# Crystals that contain hafnium: volume per atom and maximum zone-centre phonon frequency without LO shift

The table lists the volume per atom and maximum zone-centre phonon frequency without LO shift of 11 crystals that contain hafnium, calculated with r2SCAN+D3(BJ) in the unnamed code.

| crystal | structure | volume per atom (Å³) | max. phonon at Γ, no LO shift (cm⁻¹) |
|---|---|---|---|
| HfTiS6 | Pm | 19.437 | 576.3 |
| ZrHf3S8 | P-3m1 | 22.449 | 336.3 |
| KLaHf2O6 | I-42m | 13.527 | 819.2 |
| ZrHfSe2S2 | P3m1 | 23.950 | 326.8 |
| HfSiS4 | I4_1/amd | 20.590 | 595.8 |
| ZrHf2S6 | P-3m1 | 22.477 | 355.4 |
| HfTe2 | CdI2 type | 30.838 | 181.9 |
| Hf3SeS5 | R3 | 22.894 | 326.6 |
| HfTiO6 | Pm | 10.731 | 997.6 |
| HfCdO3 | R-3 | 13.017 | 661.2 |
| MgHfO3 | R-3 | 11.350 | 681.6 |

The highest maximum zone-centre phonon frequency without LO shift belongs to HfTiO6, at 997.6 cm⁻¹, and the lowest maximum zone-centre phonon frequency without LO shift to HfTe2, at 181.9 cm⁻¹. Where the maximum zone-centre phonon frequency without LO shift is higher, the volume per atom tends to be smaller. The tendency does not hold for KLaHf2O6 against HfCdO3. With a maximum zone-centre phonon frequency without LO shift of 819.2 cm⁻¹ against 661.2 cm⁻¹, KLaHf2O6 still has a volume per atom of 13.527 Å³, which is larger than the 13.017 Å³ of HfCdO3.